Band gap and ionisation energy of films with (110) faces

The table below holds the band gap and ionisation energy for 15 films with (110) faces. All values are computed with HSE06@PBE in GPAW. The geometries were relaxed with PBEsol in a separate step before I ran these calculations.

```
crystal           crystal structure                    film  band gap (eV)  ionisation energy (eV)
LiF(110)                  rock salt                   4.3 Å            7.7                   8.659
NaF(110)                  rock salt                  13.1 Å            7.0                   8.079
KF(110)                   rock salt                   3.8 Å            6.8                   7.618
CsRbCl2(110)                 P4/mmm                  13.5 Å            5.8                   6.748
ZrO2(110)                  I4_1/amd                   7.1 Å            5.2                   7.120
Na3Li3I2Cl4(110)               P2/m                   3.5 Å            4.6                   6.884
NaC(110)                   I4_1/acd                  11.9 Å            4.4                   5.872
NaSi2N3(110)                 Cmc2_1                   9.5 Å            4.3                   5.373
MgS(110)                  rock salt                   7.3 Å            2.8                   5.926
Si(110)                        C2/m         6.5 Å, H-capped            2.8                   5.598
ZnCdTe2(110)                  I-42d                   6.7 Å            2.3                   5.684
SnS(110)                       Pnma                   3.8 Å            1.5                   5.522
Mg3Te2S(110)                      –  12 Å, S at the surface            1.3                   4.739
BP(110)                 zinc blende                  11.2 Å            1.0                   5.971
In5P3N2(110)                      –  10 Å, N at the surface            0.2                   5.226
```

Most crystals with a higher ionisation energy also come out with a larger band gap. Against this tendency, the band gap of BP(110) (1.0 eV) is smaller than that of NaSi2N3(110) (4.3 eV), although BP(110) has a higher ionisation energy (5.971 eV against 5.373 eV).